### Change in volume per atom and distance to the site's neighbours for a set of manganese-doped crystals

We ran CHGNet 0.3.0 calculations in the chgnet package for 9 manganese-doped crystals and report their change in volume per atom and distance to the site's neighbours in the following table.

| crystal | crystal structure | defect | change in volume (%) | mean distance to neighbours (Å) |
|---|---|---|---|---|
| Si3N4 | P6_3/m | Mn-doped, cell of 42 atoms | 1.09 | 1.835 |
| ZnO | zinc blende | Mn-doped, cell of 54 atoms | 0.52 | 2.076 |
| BiFeO3 | R3c | Mn-doped, cell of 30 atoms | 0.26 | 2.079 |
| CuRhO2 | R-3m | Mn-doped, cell of 28 atoms | −0.31 | 2.112 |
| SrCuP | P6_3/mmc | Mn-doped, cell of 24 atoms | 0.46 | 2.286 |
| Fe5Si3 | P6_3/mcm | Mn-doped, cell of 32 atoms | 0.29 | 2.375 |
| FeNi3 | Cu3Au type | Mn-doped, cell of 32 atoms | 0.24 | 2.497 |
| NiRuMo6 | Pm-3 | Mn-doped, cell of 32 atoms | 0.03 | 2.755 |
| PbTe | rock salt | Mn-doped, cell of 32 atoms | −1.58 | 3.040 |

As a rule, the distance to the site's neighbours tends to be smaller where the change in volume per atom is larger. Against the tendency, the distance to the site's neighbours of Mn-doped SrCuP is larger than that of Mn-doped BiFeO3 (2.286 Å against 2.079 Å), even though Mn-doped SrCuP has the larger change in volume per atom (0.46 % against 0.26 %). If we take only the 3 crystals that contain oxygen, the mean distance to the site's neighbours is 2.089 Å, compared with 2.465 Å for the remaining ones.